The table lists the ionisation energy and electron affinity of 8 films that contain tellurium, calculated with LDA in GPAW 26.7.0. Prior to these calculations, the crystal structures were relaxed with PBEsol.

| crystal | crystal structure | film | ionisation energy (eV) | electron affinity (eV) |
|---|---|---|---|---|
| CdHgTeS(11-20) | P3m1 | 6.6 Å | 5.767 | 4.44 |
| MgZn2CdTe4(010) | Cm | 8.8 Å | 5.576 | 3.78 |
| In4Te3O3(010) | Cm | 6.3 Å | 5.550 | 5.06 |
| Hg5Te3S2(110) | – | 12 Å, S at the surface | 5.435 | 5.36 |
| RhAsTe(001) | – | 12 Å, As at the surface | 5.005 | 4.92 |
| Pb3Te2S(100) | I4/mmm | 4.5 Å | 4.849 | 3.77 |
| Bi4Te3S3(010) | Cm | 8.4 Å | 4.836 | 4.00 |
| Bi2Sb2Te3Se3(010) | C2/m | 6.3 Å | 4.745 | 4.66 |

Of the crystals in the table, CdHgTeS(11-20) has the highest ionisation energy (5.767 eV) and Bi2Sb2Te3Se3(010) the lowest ionisation energy (4.745 eV). No clear relation between the electron affinity and the ionisation energy is apparent in this table.